Calculated values of the volume per atom, density, minimum direct gap and formation energy follow for 6 crystals that contain antimony. The method is PBEsol, and the program is the unnamed code.

| crystal | volume per atom (Å³) | density (g/cm³) | minimum direct gap (eV) | formation energy (eV/atom) |
|---|---|---|---|---|
| K2HfSb2S6 (P-3) | 26.340 | 3.97 | 1.8 | -0.998 |
| Sr2Ca2Sb2O (Imm2) | 27.475 | 4.45 | 0.9 | -1.633 |
| Na2SrCdSb2 (Pmc2_1) | 28.744 | 4.71 | 0.2 | -0.619 |
| B3Sb2P (P3m1) | 15.681 | 5.42 | 1.0 | 0.228 |
| Ba2LaSbO6 (R-3) | 15.899 | 6.59 | 4.1 | -2.688 |
| LaIn2SbO6 (R32) | 13.727 | 7.09 | 1.4 | -1.866 |

A higher density generally goes with a smaller volume per atom. Compare Na2SrCdSb2 with K2HfSb2S6: the density is 4.71 g/cm³ and 3.97 g/cm³, so Na2SrCdSb2 has the higher density. The volume per atom of Na2SrCdSb2 (28.744 Å³) is nevertheless larger than that of K2HfSb2S6 (26.340 Å³). Although the volume per atom of Na2SrCdSb2 exceeds that of K2HfSb2S6, the density of Na2SrCdSb2 is higher. This follows from the mean atomic mass, which is 81.59 u for Na2SrCdSb2 and 62.96 u for K2HfSb2S6. Since density is mean atomic mass over volume per atom, the heavier atoms account for the difference. The density ranges from 3.97 g/cm³ for K2HfSb2S6 to 7.09 g/cm³ for LaIn2SbO6.